## Computed minimum direct gaps across crystals that contain zinc

This table collects 6 crystals that contain zinc. Their minimum direct gaps were calculated with FLEUR at the PBE level. Before these calculations, the crystal structures had been relaxed with PBEsol. Keep in mind that the mean atomic mass comes from the chemical formula, not from the calculations.

```
crystal           minimum direct gap (eV)  mean atomic mass (u)
ZnSiO3 (Cm)                          1.16                    28
Zn4TeSe3 (P-43m)                     1.11                    78
ZnSiAs2 (I-42d)                      1.13                    61
Zn2CdS3 (P3m1)                       1.52                    57
ZnCd2Se3 (I-4m2)                     0.74                    88
ZnPbSeS (P3m1)                       1.56                    96
```

Of all entries, ZnCd2Se3 has the smallest minimum direct gap and ZnPbSeS the largest, at 0.74 eV and 1.56 eV respectively. If you compare minimum direct gap with mean atomic mass row by row, no consistent trend shows up.